The minimum direct gap, electron affinity and ionisation energy of films that contain oxygen

Using PBE in SIESTA, we calculated the minimum direct gap, electron affinity and ionisation energy of 16 films that contain oxygen, and the results are collected in the table below. Before any of these values were calculated, the structures were relaxed using PBEsol.

```
crystal           crystal structure    film  minimum direct gap (eV)  electron affinity (eV)  ionisation energy (eV)
MgO(110)                  rock salt  14.9 Å                     2.22                    2.13                     4.3
BaSrZn2S2O2(010)               Amm2   7.7 Å                     2.35                    1.87                     4.2
SiGeO4(100)                 P-42_1m   8.6 Å                     2.89                    5.38                     8.3
LaClO(100)                   P4/nmm   8.1 Å                     4.56                    1.21                     5.6
KAgSiO3(001)                   C2/c  10.0 Å                     2.42                    1.54                     3.8
ZrO2(001)                  P4_2/mnm   8.1 Å                     3.01                    1.97                     4.9
MgZn4O5(100)                    I-4  14.4 Å                     1.29                    4.53                     5.8
YNbO4(010)                     C2/c  16.4 Å                     3.29                    3.57                     6.8
Li2NbBiO6(11-20)                R-3  10.4 Å                     0.93                    6.12                     7.0
HfZnO3(11-20)                   R3c   7.9 Å                     3.07                    3.08                     6.1
GaInO3(10-10)              P6_3/mmc   5.8 Å                     1.42                    4.83                     6.2
Ba3In2O6(101)                I4/mmm  12.3 Å                     1.29                    3.07                     4.1
WPbO4(001)                   I4_1/a  11.9 Å                     3.01                    3.98                     6.9
Zn3CdO4(010)                     Cm   8.3 Å                     1.18                    4.66                     5.8
TiWO5(100)                   Pmn2_1   9.4 Å                     1.37                    5.29                     6.2
YZnPO(11-20)                   R-3m   7.7 Å                     1.56                    2.48                     4.0
```

Of all the crystals here, SiGeO4(100) has the highest ionisation energy, at 8.3 eV, and KAgSiO3(001) the lowest ionisation energy, at 3.8 eV. The ionisation energy and the electron affinity move together for most of these crystals, a higher ionisation energy generally coming with a larger electron affinity. One pair that breaks the pattern is LaClO(100) and YZnPO(11-20). Although LaClO(100) has a higher ionisation energy (5.6 eV, compared with 4.0 eV for YZnPO(11-20)), its electron affinity is smaller (1.21 eV, compared with 2.48 eV). A further exception comes from ZrO2(001) and Ba3In2O6(101). The ionisation energy of ZrO2(001) is higher, 4.9 eV compared with 4.1 eV, but its electron affinity of 1.97 eV is smaller than the 3.07 eV found for Ba3In2O6(101). HfZnO3(11-20) and TiWO5(100) have almost the same ionisation energy, 6.1 eV and 6.2 eV, yet their electron affinity differs clearly: 3.08 eV against 5.29 eV.